**Films that contain nickel: surface energy and maximum atomic spin moment**

Calculations with LDA in Quantum ESPRESSO gave the surface energy and maximum atomic spin moment of 12 films that contain nickel, which are collected in the table.

```
crystal         crystal structure    film  surface energy (J/m²)  max. spin moment of an atom (μB)
MnNi2Sb(110)              Heusler   4.2 Å                   1.36                             3.428
FeNi2Pt(110)                 Pmmm   4.1 Å                   2.25                             2.869
Fe3CoNiPd(010)               Amm2   3.6 Å                   2.70                             2.814
MnFe2Ni(110)               P4/mmm   3.4 Å                   3.54                             2.792
MnNiP(010)                   Pnma   3.4 Å                   2.36                             2.602
FeCoNi(100)                  C2/m  17.8 Å                   2.51                             2.020
CoNi2Pd3(100)                C2/m   6.4 Å                   1.90                             2.014
CdNiO2(11-20)                P3m1   8.1 Å                   0.66                             1.416
NiPd(10-10)                  R-3m   6.1 Å                   2.23                             0.882
NiPt(10-10)                  R-3m   6.2 Å                   2.51                             0.814
Ni5Pd2(100)                  C2/m   8.3 Å                   2.48                             0.795
Ni6Pt(100)                   C2/m   5.0 Å                   2.99                             0.774
```

The maximum atomic spin moment does not follow the surface energy in any evident way here. The largest maximum atomic spin moment in the table is that of MnNi2Sb(110), at 3.428 μB, and the smallest is that of Ni6Pt(100), at 0.774 μB. With a surface energy of 2.51 J/m², FeCoNi(100) is close to Ni5Pd2(100) (2.48 J/m²). The maximum atomic spin moment of the two is nonetheless quite different, 2.020 μB for FeCoNi(100) and 0.795 μB for Ni5Pd2(100).